**Density and volume per atom for a set of crystals of space group P6/mmm that contain germanium**

For 11 crystals of space group P6/mmm that contain germanium, the table gives density and volume per atom. The values come from PBE calculations run in VASP.

```
crystal   density (g/cm³)  volume per atom (Å³)
HfTi2Ge3             7.61                 17.89
Ta4IrGe             15.75                 17.37
AlIr3Ge              9.69                 23.18
LuSi2Ge3             3.67                 33.88
WGe5                 8.61                 17.59
VGe3                 5.18                 21.55
TaPtGe4             10.67                 17.29
Mo2Ge                9.15                 16.00
Ca2Ge2N              2.88                 27.65
K2Ge                 2.48                 33.67
PtSi4Ge              6.48                 16.24
```

- On the whole, volume per atom runs against density: where the density is higher, the volume per atom tends to be smaller.
- The trend does not hold for AlIr3Ge and PtSi4Ge. Although the density of AlIr3Ge is higher (9.69 g/cm³ versus 6.48 g/cm³), its volume per atom is larger (23.18 Å³ versus 16.24 Å³).
- AlIr3Ge is the denser of the two even with more volume per atom. The reason is the mass of its atoms, 135.3 u on average compared with 63.3 u for PtSi4Ge, because density is mass per atom over volume per atom.

With PBE, calculated volumes usually come out slightly large, so the densities are slightly low.